Overview of maximum zone-centre phonon frequency without LO shift and Debye temperature in crystals of space group P2 that contain silicon

Below are the maximum zone-centre phonon frequency without LO shift and Debye temperature of 11 crystals of space group P2 that contain silicon. All values come from MACE-MPA-0 calculations run in MACE. The calculations say nothing about whether all of these crystals can be made, and some of them exist only on paper.

| crystal | max. phonon at Γ, no LO shift (cm⁻¹) | elastic Debye temperature (K) |
|---|---|---|
| TaNbSi4 | 395.73 | 609.71 |
| ZrTiMoSi6 | 380.17 | 641.01 |
| ZrTaSi4 | 366.34 | 535.75 |
| ZrMoSi4 | 377.06 | 593.79 |
| MgTa2SiO8 | 841.35 | 539.17 |
| ZrWSi4 | 390.33 | 541.69 |
| SiSn3O8 | 735.38 | 573.05 |
| HfTiTaSi6 | 378.82 | 547.84 |
| ZrTiV4Si12 | 418.80 | 717.32 |
| SiSnS4 | 453.22 | 168.60 |
| TiTaVSi6 | 408.59 | 659.14 |

Across the table, ZrTiV4Si12 is at the top end of the Debye temperature range with 717.32 K, and SiSnS4 is at the bottom end with 168.60 K. The maximum zone-centre phonon frequency without LO shift and the Debye temperature show no clear relation in this table. Splitting the table, the 4 crystals that contain titanium give a mean Debye temperature of 641.33 K and the others a mean of 508.82 K.